Table of formation energy and Fermi velocity for a set of crystals that contain zirconium

For this screening we calculated the formation energy and Fermi velocity of 11 crystals that contain zirconium using revTPSS as implemented in VASP, and the results are collected in the table.

| crystal | formation energy (eV/atom) | mean Fermi velocity (×10⁵ m/s) |
|---|---|---|
| ZrTe (zinc blende) | -0.007 | 2.458 |
| ZrWC2 (Pmm2) | -0.134 | 2.917 |
| Zr3Ga (Cu3Au type) | -0.388 | 3.666 |
| ZrTaSiGe (Pmmm) | -0.448 | 5.937 |
| ZrGeN2 (P4/mmm) | -0.611 | 7.064 |
| ZrTiSiGe (Pmmm) | -0.628 | 4.316 |
| ZrTaC (P3m1) | -0.644 | 2.890 |
| ZrRh (CsCl type) | -0.733 | 5.617 |
| ZrTiN2 (P4/mmm) | -1.759 | 7.222 |
| ZrHfN2 (P4/mmm) | -1.862 | 10.051 |
| ZrN (rock salt) | -1.870 | 10.219 |

ZrN stands out with the highest Fermi velocity in the table (10.219 ×10⁵ m/s), and ZrTe has the lowest Fermi velocity (2.458 ×10⁵ m/s). On the whole, the Fermi velocity and the formation energy run against each other: where the Fermi velocity is higher, the formation energy tends to be lower. Compare ZrTaSiGe with ZrTaC: the Fermi velocity is higher for ZrTaSiGe (5.937 ×10⁵ m/s against 2.890 ×10⁵ m/s), while the formation energy is higher (-0.448 eV/atom against -0.644 eV/atom). The same happens with ZrGeN2 and ZrRh. Although ZrGeN2 has the higher Fermi velocity of the two (7.064 ×10⁵ m/s versus 5.617 ×10⁵ m/s), its formation energy is higher, with -0.611 eV/atom for ZrGeN2 against -0.733 eV/atom for ZrRh. The mean Fermi velocity is 8.639 ×10⁵ m/s among the 4 crystals that contain nitrogen and 3.972 ×10⁵ m/s among the rest.